### Calculated volume per atom and minimum optical phonon frequency for crystals of four elements

This table contains calculated values of the volume per atom and minimum optical phonon frequency for 15 crystals of four elements. The calculations were made with SevenNet-0 in SevenNet 0.13.0. Values of the mean atomic mass derive from the formula rather than from the calculations.

```
crystal,structure,volume per atom (Å³),mean atomic mass (u),min. optical phonon at Γ (cm⁻¹)
Ti2Nb3C2N3,Amm2,10.9,44.05,47.4
MnCo9PdPt,P3m1,11.7,73.90,65.5
KLaTi2O6,Pmm2,12.4,36.97,70.3
KLiTa2O6,Cmmm,12.7,50.39,-228.3
Co2NiPtSi4,Pm,12.7,60.50,97.2
V4CoNiPt2,Pm,13.2,88.94,76.8
Ca2ZrHfO6,P4/mmm,14.1,44.59,-160.7
HfSnPb2O6,P4/mmm,14.2,80.76,-109.3
AlGa2AsP2,P3m1,21.7,50.55,66.5
BaAl2AuGe,I4mm,23.0,92.18,59.7
LaErAsP,R3m,25.7,103.02,71.7
GaInSbAs,Pmm2,29.8,95.31,64.6
Ag2HgSiTe4,I-42m,32.5,119.35,25.3
GeBi2Te3S,Imm2,32.8,129.35,-142.7
Rb2BaSrBr6,P2_1/c,42.3,87.53,15.6
```

Among the crystals listed, the volume per atom is largest for Rb2BaSrBr6 at 42.3 Å³ and smallest for Ti2Nb3C2N3 at 10.9 Å³. A tendency is seen for the mean atomic mass to be higher in crystals whose volume per atom is larger. This does not hold for Ca2ZrHfO6 and MnCo9PdPt. The volume per atom of Ca2ZrHfO6 is larger, 14.1 Å³ against 11.7 Å³, while its mean atomic mass is lower, 44.59 u against 73.90 u. Averaged over the 3 crystals that contain platinum, the volume per atom is 12.5 Å³. Over the other crystals it is 22.7 Å³.

In the phonon table, imaginary frequencies are given with a negative sign. Their presence means that this form of the structure is not stable.